Crystals with the fcc structure: calculated product of resistivity and mean free path, transverse speed of sound, lattice parameter a and Drude plasma energy

This table gives the product of resistivity and mean free path, transverse speed of sound, lattice parameter a and Drude plasma energy for 8 crystals with the fcc structure. The values come from calculations with LDA, done in VASP.

| crystal | resistivity × mean free path (×10⁻¹⁶ Ω m²) | transverse speed of sound (km/s) | a (Å) | Drude plasma energy (eV) |
|---|---|---|---|---|
| Ir | 3.7 | 3.29 | 3.8237 | 10.8 |
| Rh | 3.2 | 3.77 | 3.7567 | 10.4 |
| Ag | 8.2 | 1.85 | 4.0031 | 9.4 |
| Cu | 6.4 | 2.55 | 3.5257 | 9.3 |
| Au | 8.2 | 1.13 | 4.0539 | 9.0 |
| Pt | 3.4 | 1.81 | 3.9019 | 9.0 |
| Co | 4.4 | 3.62 | 3.4211 | 7.4 |
| Ni | 3.8 | 3.37 | 3.4247 | 7.3 |

The lattice parameter a and the transverse speed of sound tend to move in opposite directions. Where the lattice parameter a is larger, the transverse speed of sound is mostly lower. Rh and Ni go against this tendency. The lattice parameter a of Rh is larger, 3.7567 Å against 3.4247 Å. Yet its transverse speed of sound is higher, 3.77 km/s against 3.37 km/s. Of all crystals in the table, Rh has the highest transverse speed of sound, at 3.77 km/s. The lowest transverse speed of sound belongs to Au, at 1.13 km/s.